### Survey of films with (111) faces with respect to mean nearest-neighbour distance and surface energy

The table below lists the mean nearest-neighbour distance and surface energy of 17 films with (111) faces, calculated with LDA in VASP 6.6.1.

| crystal | crystal structure | film | mean nearest-neighbour distance (Å) | surface energy (J/m²) |
|---|---|---|---|---|
| Na2Te(111) | antifluorite | 16.4 Å | 3.061 | 0.2 |
| Sn(111) | fcc | 8.2 Å | 3.155 | 0.5 |
| AuSn2(111) | fluorite | 11.5 Å | 2.838 | 0.5 |
| YSn3(111) | Cu3Au type | 8.0 Å | 3.160 | 0.6 |
| Mg3Cd(111) | Cu3Au type | 5.0 Å | 3.059 | 0.7 |
| PtSn2(111) | fluorite | 15.1 Å | 2.747 | 0.7 |
| Ag2O(111) | Pn-3m | 10.7 Å | 2.012 | 0.7 |
| LuMg3(111) | Cu3Au type | 5.2 Å | 3.038 | 0.9 |
| LuIn3(111) | Cu3Au type | 5.2 Å | 2.976 | 1.0 |
| Au(111) | fcc | 11.7 Å | 2.860 | 1.1 |
| NiSi2(111) | fluorite | 15.5 Å | 2.304 | 1.3 |
| InPd3(111) | Cu3Au type | 6.8 Å | 2.745 | 1.5 |
| CoSi2(111) | fluorite | 9.2 Å | 2.276 | 1.8 |
| Ni(111) | fcc | 17.8 Å | 2.413 | 2.5 |
| Ru(111) | fcc | 13.0 Å | 2.603 | 2.9 |
| Fe(111) | bcc | 12.7 Å | 2.307 | 3.5 |
| W(111) | bcc | 10.1 Å | 2.566 | 4.0 |

Of the crystals in the table, W(111) has the highest surface energy at 4.0 J/m², and Na2Te(111) the lowest at 0.2 J/m². There is a general tendency for the surface energy to be lower in crystals with a larger mean nearest-neighbour distance.

One departure from the trend concerns InPd3(111) and Ag2O(111). With a mean nearest-neighbour distance of 2.745 Å, InPd3(111) lies above Ag2O(111) at 2.012 Å, but its surface energy, 1.5 J/m², is higher than that of Ag2O(111), 0.7 J/m². Another exception is found for Ru(111) and NiSi2(111). Although Ru(111) has the larger mean nearest-neighbour distance, at 2.603 Å against 2.304 Å, its surface energy of 2.9 J/m² is higher than the 1.3 J/m² obtained for NiSi2(111). Averaged over the 4 crystals that contain tin, the surface energy is 0.6 J/m². For the others, the average is 1.7 J/m².